### Crystals that contain zinc and their minimum direct gaps

For 8 crystals that contain zinc, the minimum direct gaps were calculated with GLLB-SC using GPAW and are given below. Relaxation of the crystal structures had been carried out with PBE before these calculations. The column of mean atomic mass is taken from the formulae and does not depend on the calculations.

\begin{tabular}{lrrr}
\hline
crystal & structure & minimum direct gap (eV) & mean atomic mass (u) \\
\hline
ZnSiO3 & R-3 & 6.19 & 28.3 \\
ZnSiN2 & P3m1 & 1.76 & 30.4 \\
MgZn2O3 & Imm2 & 3.43 & 33.8 \\
MgZn2O3 & Cm & 3.54 & 33.8 \\
MgZn3O4 & Amm2 & 3.14 & 35.6 \\
Mg2ZnCdO4 & P4mm & 2.84 & 36.3 \\
ZnSnN2 & Pna2\_1 & 0.73 & 53.0 \\
ZnSb & Pbca & 0.42 & 93.6 \\
\hline
\end{tabular}

A general tendency is observed for the mean atomic mass to fall as the minimum direct gap rises. An exception is formed by MgZn3O4 and ZnSiN2: MgZn3O4 has the larger minimum direct gap (3.14 eV against 1.76 eV), yet its mean atomic mass is higher (35.6 u against 30.4 u). Values of minimum direct gap extend from 0.42 eV, calculated for ZnSb, up to 6.19 eV, calculated for ZnSiO3.